The following data cover 13 crystals that contain scandium. For each crystal they give the volume per atom and Poisson's ratio, calculated with rigid-ion Morse in LAMMPS.

| crystal | volume per atom (Å³) | Poisson's ratio |
|---|---|---|
| ScAlO3 (P4/mbm) | 9.9 | 0.2480 |
| ScAlO3 (cubic perovskite) | 10.0 | 0.2533 |
| Li2Sc2SiGe3O12 (P1) | 12.0 | 0.2540 |
| Sc2Si2O7 (C2/m) | 11.7 | 0.2915 |
| SrSc2ZrO6 (Pmc2_1) | 12.2 | 0.3010 |
| Sc2ZnO4 (spinel) | 11.8 | 0.3035 |
| ScAlO3 (Imma) | 9.8 | 0.3082 |
| ScAl3O6 (R-3) | 9.2 | 0.3085 |
| MgSc2ZnAl2O8 (Imm2) | 10.7 | 0.3141 |
| Sc2SnO5 (Cmcm) | 13.4 | 0.3155 |
| ScAlO3 (R3) | 10.1 | 0.3198 |
| MgScZnAl3O8 (R3m) | 10.0 | 0.3204 |
| ScAl3O6 (R32) | 9.3 | 0.3218 |

The volume per atom and the Poisson's ratio do not appear to be related in any clear way in these data. ScAlO3 (P4/mbm) and ScAlO3 (Imma) have nearly the same volume per atom, 9.9 Å³ and 9.8 Å³. Their Poisson's ratios differ clearly, at 0.2480 and 0.3082.

Calculations of this kind do not show whether all of these crystals can be made. Some of them exist only on paper.